The table lists the c-axis product of resistivity and mean free path and volume per atom of 9 crystals that contain tungsten, calculated with PBE+D3(BJ) in VASP 6.6.1. The mean atomic mass column follows directly from each formula.

```
crystal   structure  c-axis product of resistivity and mean free path (×10⁻¹⁶ Ω m²)  mean atomic mass (u)  volume per atom (Å³)
NbWSe2S2       P3m1                                                         175.180                    83                 19.22
WSnSe2S2      P-6m2                                                        6538.910                    87                 20.74
TaWSe2S2      P-6m2                                                         349.710                    98                 19.27
WSnSe4        P-6m2                                                         268.425                   103                 22.33
TaWSeS3        P3m1                                                         137.480                    90                 18.72
TaWSe2S2       P3m1                                                         220.350                    98                 19.31
VWSeS3         P3m1                                                         124.830                    68                 17.49
TaWSe4        P-6m2                                                         232.510                   113                 20.60
NbWSeS3        P3m1                                                         126.810                    75                 18.59
```

C-axis product of resistivity and mean free path ranges from 124.830 ×10⁻¹⁶ Ω m² for VWSeS3 to 6538.910 ×10⁻¹⁶ Ω m² for WSnSe2S2. The tendency is clear but not strict: a larger c-axis product of resistivity and mean free path usually means a larger volume per atom. Compare TaWSe2S2 (P-6m2) with TaWSe4: c-axis product of resistivity and mean free path 349.710 ×10⁻¹⁶ Ω m² against 232.510 ×10⁻¹⁶ Ω m², volume per atom 19.27 Å³ against 20.60 Å³. The c-axis product of resistivity and mean free path of TaWSe2S2 (P-6m2) is larger, yet its volume per atom is smaller. In the series VWSeS3 124.830 ×10⁻¹⁶ Ω m², NbWSeS3 126.810 ×10⁻¹⁶ Ω m², TaWSeS3 137.480 ×10⁻¹⁶ Ω m², the c-axis product of resistivity and mean free path increases at every step down the group.

The list may include crystals that cannot be made. Such calculations do not decide this, and some entries exist only on paper.